### Computed shear modulus, formation energy, maximum zone-centre phonon frequency without LO shift and bulk modulus for crystals of space group Cm

For this sheet I ran PET-OMat-S calculations in UPET 0.3.1 on 13 crystals of space group Cm. The table gives the resulting shear modulus, formation energy, maximum zone-centre phonon frequency without LO shift and bulk modulus.

```
crystal,shear modulus (GPa),formation energy (eV/atom),"max. phonon at Γ, no LO shift (cm⁻¹)",bulk modulus (GPa)
Zn2Cd3HgS6,20.61,-0.595,297,56.1
Ga5BiSb4,26.74,-0.100,210,41.0
Al3InSb3As,26.07,-0.180,332,49.0
Mn2TeS,10.77,-0.268,265,36.5
Si9Ge,58.76,0.005,499,84.3
Cd3Hg3SeS5,16.63,-0.387,269,49.7
Ti2NiSe2S2,45.57,-1.032,348,80.0
Ti3NbSi8,90.54,-0.525,443,136.1
Al3NiAg3,29.36,-0.186,326,100.8
AlB3AsN3,75.38,-0.523,1360,144.2
MgPb4SeS4,26.08,-0.682,231,48.1
TiNb5C5,143.41,-0.652,663,227.5
Nb3W3C5,141.36,-0.220,707,211.0
```

The shear modulus is highest for TiNb5C5, with 143.41 GPa, and lowest for Mn2TeS, with 10.77 GPa. Crystals with a higher shear modulus mostly have a higher bulk modulus as well. The tendency does not hold for Ga5BiSb4 and Zn2Cd3HgS6: although the shear modulus of Ga5BiSb4 (26.74 GPa) is higher than that of Zn2Cd3HgS6 (20.61 GPa), the bulk modulus of Ga5BiSb4 (41.0 GPa) is lower than that of Zn2Cd3HgS6 (56.1 GPa). Averaged over the 3 crystals that contain niobium, the shear modulus is 125.10 GPa. The remaining crystals average 33.60 GPa.